## Calculated band gaps of crystals that contain oxygen

We calculated the band gaps of 16 crystals that contain oxygen. The calculations used LDA and were run in the unnamed plane-wave code. The formula alone gives the mean atomic mass. No calculation was needed for it.

| crystal | structure | mean atomic mass (u) | band gap (eV) |
|---|---|---|---|
| CO2 | Cmce | 14.67 | 6.5 |
| BeO | wurtzite | 12.51 | 7.9 |
| Al2O3 | R-3c | 20.39 | 6.4 |
| CrO3 | Ama2 | 25.00 | 1.9 |
| Tl2O | R-3m | 141.59 | 0.3 |
| SrO | NiAs type | 51.81 | 3.0 |
| AlPO4 | P2_1 | 20.33 | 5.5 |
| TiO2 | Pbca | 26.62 | 2.3 |
| MgO | R-3m | 20.15 | 4.4 |
| SrO2 | I4/mmm | 39.87 | 2.5 |
| ZrO2 | Pbca | 41.07 | 3.8 |
| P2O5 | Fdd2 | 20.28 | 5.7 |
| CdO | rock salt | 64.20 | 0.0 |
| Ta2O5 | Cmmm | 63.13 | 2.1 |
| TiO2 | I4_1/amd | 26.62 | 2.1 |
| Sr2TaNO3 | Immm | 59.74 | 0.5 |

In general, a larger band gap goes with a lower mean atomic mass. SrO and CrO3 go against this. SrO has a larger band gap (3.0 eV against 1.9 eV), yet its mean atomic mass is higher (51.81 u against 25.00 u). The band gap ranges from 0.0 eV for CdO to 7.9 eV for BeO.